This table collects our PET-OMAD-S results for the mean nearest-neighbour distance, shear modulus, elastic constant C11 and longitudinal speed of sound of 9 crystals of space group P-42m. We run all calculations in UPET 0.3.1.

```
crystal     mean nearest-neighbour distance (Å)  shear modulus (GPa)  C11 (GPa)  longitudinal speed of sound (km/s)
B4AsPN2                                    1.75               161.26     369.33                                10.2
Al6GaBP8                                   2.25                49.44     135.38                                 7.6
In4AsPN2                                   2.31                36.94     121.74                                 4.7
Al4SbAs2P                                  2.45                35.03      97.11                                 5.6
Ga4SbAs2P                                  2.44                37.38      96.52                                 4.7
In4SbAs2P                                  2.62                24.32      74.02                                 3.9
Al4Bi2SbAs                                 2.59                24.80      70.81                                 4.0
Al2CdTe4                                   2.67                15.39      48.56                                 3.2
Ag2HgI4                                    2.80                 4.95      15.79                                 1.8
```

The mean nearest-neighbour distance ranges from 1.75 Å for B4AsPN2 to 2.80 Å for Ag2HgI4. We see mean nearest-neighbour distance and shear modulus move in opposite directions in most rows: a crystal with a larger mean nearest-neighbour distance usually has a lower shear modulus.

Ga4SbAs2P and In4AsPN2 go against this tendency: Ga4SbAs2P has the larger mean nearest-neighbour distance (2.44 Å against 2.31 Å), yet its shear modulus is higher, 37.38 GPa against 36.94 GPa. Down one group, the mean nearest-neighbour distance follows no single direction: Al4SbAs2P 2.45 Å, Ga4SbAs2P 2.44 Å, In4SbAs2P 2.62 Å.